Computed distance to the site's neighbours and substitution energy of point defects in crystals that contain carbon

We calculate the distance to the site's neighbours and substitution energy of 8 point defects in crystals that contain carbon with MACE-MPA-0, using MACE, and collect the results in the table below.

```
crystal  crystal structure                      defect  mean distance to neighbours (Å)  substitution energy (eV)
Nb2CN                 R-3m  Sb-doped, cell of 28 atoms                            2.382                     4.988
Zr2InC            P6_3/mmc  Al-doped, cell of 32 atoms                            3.238                     0.315
Zr2CN                P-3m1  Cl-doped, cell of 36 atoms                            2.566                     0.306
Ti8CN3                Cmmm   O-doped, cell of 24 atoms                            2.100                    -1.626
VC               rock salt   B-doped, cell of 32 atoms                            2.148                    -0.410
Ge7C                 P-43m   O-doped, cell of 32 atoms                            2.265                    -3.127
Ta2GaC            P6_3/mmc   N-doped, cell of 32 atoms                            2.189                    -0.288
YB2C2               P4/mbm   O-doped, cell of 30 atoms                            1.912                     0.732
```

Al-doped Zr2InC gives the largest distance to the site's neighbours, 3.238 Å. At the other end, O-doped YB2C2 gives 1.912 Å. We find no clear connection between the substitution energy and the distance to the site's neighbours here. The defects are neutral, and their energies refer to atoms exchanged with the pure elements.